This file holds gap between filled and empty levels, distance to the site's neighbours and change in volume per atom for 11 point defects in crystals that contain oxygen. The values come from r2SCAN calculations run in VASP.

```
crystal    crystal structure                      defect  gap between filled and empty levels (eV)  mean distance to neighbours (Å)  change in volume (%)
SiGe2SnO8               C2/m                    6.25% Cl                                       0.0                           2.3775                 11.27
AlAgO2              P6_3/mmc  Pb-doped, cell of 32 atoms                                       0.0                           2.1524                  6.75
ZrHf3O8                 P2/m  Cl-doped, cell of 24 atoms                                       0.0                           2.5025                  4.74
Mg4Zn3O7                R-3m                    16.7% In                                       0.0                           2.4105                  3.17
SnSiO4                    Pc                     12.5% N                                       2.0                           1.7426                  1.94
ScTaO4                    Pc                     12.5% N                                       0.9                           2.2241                  1.17
CaZn3O4                 Amm2                     6.25% N                                       1.4                           2.0758                  0.62
MgCuO2                P2_1/m  Ga-doped, cell of 32 atoms                                       0.0                           1.9413                  0.60
HfO2                    Pbca                    12.5% Zr                                       4.4                           2.1547                  0.47
TiO2                  P6_222                    5.56% Br                                       0.1                           2.5043                  0.44
HfTiO4                Pmc2_1  Zr-doped, cell of 24 atoms                                       3.2                           2.0295                  0.33
```

Of the crystals listed, 3 contain hafnium. On average their gap between filled and empty levels is 2.5 eV. The other crystals average 0.6 eV. The table shows a trend. Where the gap between filled and empty levels is larger, the change in volume per atom is mostly smaller.

One exception is SnSiO4 with 12.5% N. It has a larger gap between filled and empty levels than Ga-doped MgCuO2 (2.0 eV against 0.0 eV), but its change in volume per atom is larger (1.94 % against 0.60 %). Likewise, CaZn3O4 with 6.25% N has a larger gap between filled and empty levels than TiO2 with 5.56% Br, 1.4 eV against 0.1 eV, but a larger change in volume per atom, 0.62 % against 0.44 %.